## Elemental crystals: Drude plasma energy, product of resistivity and mean free path and volume per atom

The values in this table are Drude plasma energy, product of resistivity and mean free path and volume per atom for 12 elemental crystals, calculated in VASP at the AM05 level.

```
crystal  structure  Drude plasma energy (eV)  resistivity × mean free path (×10⁻¹⁶ Ω m²)  volume per atom (Å³)
K              fcc                      4.15                                       22.46                74.201
Tc             hcp                      8.34                                        4.77                13.893
Zr             hcp                      4.11                                       12.62                22.507
Ca             fcc                      4.21                                       12.13                41.294
W              bcc                      7.77                                        7.98                15.435
Hf             hcp                      4.25                                       13.58                21.558
Mg             hcp                      7.64                                        9.45                22.565
Rh             fcc                     10.27                                        3.21                13.409
Pt             fcc                      8.95                                        3.43                14.906
Ti             bcc                      6.16                                        4.58                16.549
Ta             bcc                      9.10                                        4.13                17.627
Li             fcc                      6.58                                        9.53                20.800
```

The volume per atom and the product of resistivity and mean free path broadly move together here. A larger volume per atom usually means a larger product of resistivity and mean free path, though not in every case. An example that does not fit is Ca against Hf: 41.294 Å³ against 21.558 Å³ in volume per atom, but 12.13 ×10⁻¹⁶ Ω m² against 13.58 ×10⁻¹⁶ Ω m² in product of resistivity and mean free path, so the product of resistivity and mean free path of Ca is smaller. The volume per atom is largest for K, with 74.201 Å³, and smallest for Rh, with 13.409 Å³.